**Crystals with the half-Heusler structure that contain silicon compared by band gaps**

We calculate the band gaps of 6 crystals with the half-Heusler structure that contain silicon. We use G0W0@PBE and run the calculations in VASP 6.6.1. The table below shows the results. We take the structures as relaxed with PBEsol. Mean atomic mass is a property of the formula. It is not an output of the calculations.

```
crystal  band gap (eV)  mean atomic mass (u)
VCoSi              0.9                  46.0
HfPtSi             1.7                 133.9
TiPtSi             1.3                  90.3
ZrPtSi             1.7                 104.8
HfPdSi             1.1                 104.3
HfNiSi             1.3                  88.4
```

Crystals with a higher mean atomic mass mostly have a larger band gap as well. An exception is HfPdSi against HfNiSi. Its mean atomic mass is higher (104.3 u against 88.4 u), yet its band gap is smaller (1.1 eV against 1.3 eV).